Calculated bulk modulus and mean nearest-neighbour distance for crystals that contain lithium

12 crystals that contain lithium were calculated with PET-OMat-S in UPET. The table gives their bulk modulus and mean nearest-neighbour distance.

```
crystal,structure,bulk modulus (GPa),mean nearest-neighbour distance (Å)
Na6LiAgS4,C2/m,27.50,2.571
LiMg10Pb,P-62m,31.65,3.160
Li4ZnIn2Co,R3m,46.09,2.685
LiCeBi,half-Heusler,46.84,2.979
LiAg2,CdI2 type,56.65,2.766
LiBeP,P4/nmm,58.95,2.341
Li2InPt,F-43m,71.15,2.763
LiNbTeO6,R3,112.31,1.946
Li2TaCo3O8,R-3m,129.62,1.933
LiFe6Si2Ge2,R3m,144.59,2.427
Li2IrMoO6,R3,153.31,1.948
Li2TaAsO6,P4/m,162.15,1.968
```

The mean nearest-neighbour distance is largest for LiMg10Pb at 3.160 Å and smallest for Li2TaCo3O8 at 1.933 Å. As a rule, the entries with larger mean nearest-neighbour distances show lower bulk moduli. Compare LiCeBi with Na6LiAgS4: mean nearest-neighbour distance 2.979 Å and 2.571 Å, bulk modulus 46.84 GPa and 27.50 GPa. Here the larger mean nearest-neighbour distance comes with the higher bulk modulus.